For 10 crystals with the wurtzite structure, the table reports the isotopically pure lattice thermal conductivity at 300 K and elastic constant C12. All entries come from PET-MAD-S 1.6 calculations that we run in UPET.

```
crystal  lattice thermal conductivity at 300 K, single isotopes (W/(m K))  C12 (GPa)
BN                                                                1191.31     126.60
SiC                                                                510.59     104.09
AlN                                                                279.63     118.05
SiGe                                                               200.98      53.01
MgO                                                                103.94     100.80
ZnS                                                                 45.23      56.36
ZnTe                                                                25.85      33.19
MgSe                                                                25.53      37.54
ZnSe                                                                20.25      43.34
CdSe                                                                 7.61      38.16
```

The table spans elastic constant C12 values between 33.19 GPa, for ZnTe, and 126.60 GPa, for BN. The elastic constant C12 and the isotopically pure lattice thermal conductivity at 300 K follow a common trend: where the elastic constant C12 is higher, the isotopically pure lattice thermal conductivity at 300 K is usually higher too. The trend does not hold for ZnSe and ZnTe. Although the elastic constant C12 of ZnSe is higher (43.34 GPa against 33.19 GPa), its isotopically pure lattice thermal conductivity at 300 K is lower (20.25 W/(m K) against 25.85 W/(m K)). The elastic constant C12 drops steadily through ZnS 56.36 GPa, ZnSe 43.34 GPa, ZnTe 33.19 GPa, where a single element descends its group.